**Calculated lattice parameter a, band gap, density and lattice parameter b of crystals of space group Pmm2 that contain oxygen**

Below are the lattice parameter a, band gap, density and lattice parameter b of 6 crystals of space group Pmm2 that contain oxygen. All values come from calculations with r2SCAN in the unnamed code.

| crystal | a (Å) | band gap (eV) | density (g/cm³) | b (Å) |
|---|---|---|---|---|
| Zr4Ti3SnO16 | 3.150 | 2.284 | 5.140 | 6.740 |
| BaTi2PbO6 | 3.931 | 2.355 | 6.968 | 5.670 |
| Zr4TiSn3O16 | 3.202 | 2.401 | 5.766 | 6.797 |
| BaSrTi2O6 | 3.932 | 2.493 | 5.549 | 5.621 |
| BaCaTi2O6 | 3.892 | 2.599 | 4.993 | 5.587 |
| ZrSnPb2O6 | 4.133 | 3.211 | 8.419 | 5.817 |

The lattice parameter a mostly follows the band gap: crystals with a larger band gap generally show a larger lattice parameter a. An exception can be seen in Zr4TiSn3O16 and BaTi2PbO6. With a band gap of 2.401 eV against 2.355 eV, Zr4TiSn3O16 has the larger band gap, and still its lattice parameter a is smaller: 3.202 Å against 3.931 Å for BaTi2PbO6. The band gap ranges from 2.284 eV for Zr4Ti3SnO16 to 3.211 eV for ZrSnPb2O6.